Below are 6 crystals of space group P-3m1 that contain sulfur. The elastic constant C44, band gap and elastic constant C12 shown for them are PBE+D3(BJ) results from VASP.

```
crystal   C44 (GPa)  band gap (eV)  C12 (GPa)
ZrTi2S6        16.8          0.000         26
PtSnS4         16.8          0.586         48
Hf3Se2S4       12.8          0.488         23
Al2S3           9.1          1.025         48
TiSeS          21.8          0.000         26
In2SeS          9.3          0.564         22
```

The elastic constant C44 and the band gap tend to go opposite ways. A higher elastic constant C44 usually comes with a smaller band gap. There can be exceptions. PtSnS4 and Hf3Se2S4 break the pattern. The elastic constant C44 of PtSnS4 is higher: 16.8 GPa against 12.8 GPa. But its band gap is larger: 0.586 eV against 0.488 eV.